### Table of density, mean nearest-neighbour distance and formation energy for crystals that contain silicon

The 12 crystals that contain silicon in the table come with their density, mean nearest-neighbour distance and formation energy. These are MACE-MPA-0+D3(BJ) results from MACE.

| crystal | structure | density (g/cm³) | mean nearest-neighbour distance (Å) | formation energy (eV/atom) |
|---|---|---|---|---|
| HfSiO4 | I4_1md | 7.4 | 1.8124 | −3.18 |
| ZrSiO4 | P2_1/c | 5.0 | 1.8306 | −3.10 |
| SiO2 | P3_121 | 2.6 | 1.6240 | −3.00 |
| Mg2SiGeO6 | Cc | 3.8 | 1.7561 | −2.71 |
| Hf4SiGe3O16 | P-43m | 3.4 | 1.7508 | −2.71 |
| Si3Sb2O9 | P6_3/m | 4.0 | 1.6868 | −2.48 |
| SiGeSn2O8 | Imm2 | 6.1 | 1.8685 | −2.08 |
| HfSi4GeN8 | Pm | 4.8 | 1.7550 | −1.06 |
| NiRuSi2 | P2_1 | 7.6 | 2.3416 | −0.68 |
| CdSiN2 | R3m | 5.7 | 1.8543 | −0.27 |
| Zn4Si3GeAs8 | P-4 | 4.8 | 2.3957 | −0.15 |
| HfSiC2 | R3m | 7.3 | 1.9682 | 0.08 |

Of all entries, NiRuSi2 has the highest density, 7.6 g/cm³. SiO2 has the lowest one, 2.6 g/cm³. On the whole, the mean nearest-neighbour distance is larger in crystals whose density is higher. HfSiO4 and Zn4Si3GeAs8 go against this tendency. HfSiO4 has the higher density (7.4 g/cm³ against 4.8 g/cm³), but its mean nearest-neighbour distance is smaller (1.8124 Å against 2.3957 Å). The 7 crystals that contain oxygen have a mean density of 4.6 g/cm³. The others average 6.0 g/cm³.

Calculations like these do not show which crystals can be made. A few of the crystals listed exist only on paper.